### Computed change in volume per atom and distance to the site's neighbours of selected point defects in crystals that contain nitrogen

This table holds calculated change in volume per atom and distance to the site's neighbours for 6 point defects in crystals that contain nitrogen. The calculations were done in the unnamed plane-wave code at the HSE03 level.

| crystal | crystal structure | defect | change in volume (%) | mean distance to neighbours (Å) |
|---|---|---|---|---|
| Sc3GeN2 | P6_3/mmc | As-doped, cell of 36 atoms | 3.933 | 2.501 |
| MgSiN2 | Pna2_1 | Sb-doped, cell of 32 atoms | 3.580 | 2.398 |
| TiN | rock salt | 6.25% Pd | 1.779 | 2.259 |
| MoN | P6_3mc | As-doped, cell of 48 atoms | 0.848 | 2.224 |
| GaN | wurtzite | V-doped, cell of 48 atoms | 0.339 | 1.978 |
| Hf5N4 | R-3m | Ta-doped, cell of 36 atoms | -0.527 | 2.273 |

If one sorts the crystals by change in volume per atom, the distance to the site's neighbours mostly increases along with it: a larger change in volume per atom tends to come with a larger distance to the site's neighbours. One exception is As-doped MoN. Its change in volume per atom is larger than that of Ta-doped Hf5N4 (0.848 % against -0.527 %), and still its distance to the site's neighbours, at 2.224 Å, is smaller than that of Ta-doped Hf5N4, at 2.273 Å. The distance to the site's neighbours ranges from 1.978 Å for V-doped GaN to 2.501 Å for As-doped Sc3GeN2.